### Band gaps for crystals that contain titanium

This table gives the band gaps of 9 crystals that contain titanium. The values come from G0W0@PBEsol calculations run in VASP 6.6.1. The structures used here come from an earlier relaxation with PBEsol. No calculation was needed for the mean atomic mass. The formula determines it.

| crystal | structure | band gap (eV) | mean atomic mass (u) |
|---|---|---|---|
| TiGe | zinc blende | 0.39 | 60 |
| TiNiSn | half-Heusler | 0.69 | 75 |
| TiNiGe | half-Heusler | 0.94 | 60 |
| TiNiSi | half-Heusler | 1.07 | 45 |
| TiCoSb | half-Heusler | 1.43 | 76 |
| Ti2AlTlS6 | Pmm2 | 2.15 | 52 |
| HfTi3O8 | P2 | 4.47 | 38 |
| Cs2TiCl6 | Fm-3m | 4.96 | 58 |
| ZrTiO4 | I4_1/a | 4.98 | 34 |

The mean atomic mass and the band gap tend to move in opposite directions. Where the mean atomic mass is higher, the band gap is mostly smaller. TiCoSb and TiGe form an exception. The mean atomic mass of TiCoSb is 76 u, against 60 u for TiGe. The band gap of TiCoSb is 1.43 eV, which is larger than the 0.39 eV of TiGe.

Cs2TiCl6 is a further exception. Its mean atomic mass is higher than that of TiNiSi, at 58 u against 45 u. Its band gap is nevertheless larger, at 4.96 eV against 1.07 eV. Consider the series TiNiSi 1.07 eV, TiNiGe 0.94 eV, TiNiSn 0.69 eV. One element moves down its group, and the band gap falls at every step. For the 3 crystals that contain nickel, the band gap averages 0.90 eV. For all others it averages 3.06 eV.